Calculated density and mean nearest-neighbour distance for crystals of space group R3m

Here are calculated values for 14 crystals of space group R3m, covering density and mean nearest-neighbour distance, obtained with PET-OMat-S using UPET 0.3.1. The mean atomic mass does not depend on the calculations at all, as it is fixed by the formula.

```
crystal    density (g/cm³)  mean atomic mass (u)  mean nearest-neighbour distance (Å)
CrMoCN               7.523                  43.5                               2.0439
AlB4As5              4.722                  44.5                               2.1183
HfTa4W2C7           14.379                  96.7                               2.2190
ZnAlAsS              3.770                  49.8                               2.3803
Si4Ge5Sn             4.220                  59.4                               2.4418
CaZrPN               4.317                  44.1                               2.4674
ZnPbAsP              6.005                  94.6                               2.5156
InAgS2               5.288                  71.7                               2.5516
In7As3P4             4.918                  82.3                               2.6020
CuRuTeSe             8.116                  92.8                               2.6077
Ta3AlRu8            12.321                 114.9                               2.6743
Al6InSb7             4.311                  80.6                               2.7054
ZnIn3Pt2            10.274                 133.3                               2.7172
Pb7Se3S4             7.608                 129.7                               3.0355
```

The density is highest for HfTa4W2C7, at 14.379 g/cm³, and lowest for ZnAlAsS, at 3.770 g/cm³. On the whole, a higher mean atomic mass goes along with a higher density in this set.

One pair that goes against the trend is Al6InSb7 and CrMoCN. The mean atomic mass is 80.6 u for Al6InSb7 and 43.5 u for CrMoCN, while the density is 4.311 g/cm³ and 7.523 g/cm³, so the density of Al6InSb7 is lower despite its higher mean atomic mass. The reason Al6InSb7 ends up less dense than CrMoCN despite its heavier atoms is that each atom occupies more space, 31.1 Å³ compared with 9.6 Å³. Density is the mean atomic mass over the volume per atom, so the extra volume outweighs the extra mass.